The table below lists the Fermi velocity and net spin moment per atom of 6 crystals with the rock-salt structure, as calculated with LDA in PySCF. Prior to these calculations, the structures had been relaxed using PBE. The column of mean atomic mass is given for reference and follows from the formula alone.

```
crystal  mean Fermi velocity (×10⁵ m/s)  net moment per atom (μB)  mean atomic mass (u)
EuO                                 1.7                       3.5                    84
DyBi                                0.6                       2.5                   186
ErSb                                0.4                       1.4                   145
PrN                                 0.4                       1.0                    77
TmN                                 0.6                       1.0                    91
TmSb                                0.8                       0.8                   145
```

The smallest net spin moment per atom was calculated for TmSb, 0.8 μB, whereas EuO reaches the largest net spin moment per atom in the set, 3.5 μB. No tendency linking the net spin moment per atom to the Fermi velocity could be identified from these data.